## The maximum gap near the Fermi level and defect formation energy of point defects in crystals that contain selenium

The table below lists the maximum gap near the Fermi level and defect formation energy of 15 point defects in crystals that contain selenium, which we calculate with PBE+D3(BJ) in GPAW.

| crystal | crystal structure | defect | max. gap near the Fermi level (eV) | defect formation energy (eV) |
|---|---|---|---|---|
| Ga4TeSe3 | P3m1 | Se vacancy (site 3 of 3), cell of 31 atoms | 0.227 | 3.079 |
| Sb2As2Te3Se3 | Cm | As-on-Sb antisite (site 1 of 2), cell of 30 atoms | 0.294 | 0.272 |
| WMo3Se2S6 | P3m1 | Se-on-S antisite (site 4 of 6), cell of 36 atoms | 0.361 | 0.599 |
| In4TeSe2S | R3m | S vacancy, cell of 31 atoms | 0.366 | 2.764 |
| Mo2TeSe2S | P3m1 | Te-on-Mo antisite (next to 3 S and 3 Se), cell of 24 atoms | 0.392 | 4.944 |
| Mo4TeSe7 | P3m1 | Te-on-Se antisite (site 1 of 7), cell of 36 atoms | 0.398 | 0.664 |
| Ga4Se3S | P3m1 | Se vacancy (site 3 of 3), −2.4% biaxial strain in the (0001) plane, cell of 31 atoms | 0.437 | 2.448 |
| In2SeS | P3m1 | S-on-Se antisite (site 2 of 2), cell of 32 atoms | 0.492 | -0.262 |
| W5Se4S6 | Cm | S vacancy (site 5 of 6), cell of 29 atoms | 0.565 | 3.541 |
| Al3Ga5Se8 | P3m1 | Se vacancy (site 6 of 8), cell of 47 atoms | 0.650 | 2.783 |
| SnSeS | P3m1 | H interstitial, cell of 37 atoms | 0.653 | 0.565 |
| Ga4SeS3 | P3m1 | Se vacancy, −2.4% biaxial strain in the (0001) plane, cell of 31 atoms | 0.700 | 2.001 |
| Sn2SeS3 | P3m1 | S-on-Sn antisite (site 2 of 4), cell of 36 atoms | 0.772 | 2.215 |
| GaSe | R3m | Ga vacancy (site 1 of 2), cell of 27 atoms | 1.047 | 2.433 |
| Al4SeS3 | P3m1 | Se interstitial, cell of 33 atoms | 1.099 | -0.220 |

The maximum gap near the Fermi level ranges from 0.227 eV for the Se vacancy in Ga4TeSe3 to 1.099 eV for the Se interstitial in Al4SeS3. The table shows no clear relation between the defect formation energy and the maximum gap near the Fermi level. The mean maximum gap near the Fermi level is 0.335 eV among the 5 crystals that contain tellurium and 0.678 eV among the others. Each defect is neutral, and its energy counts the atoms it adds or removes against the pure elements.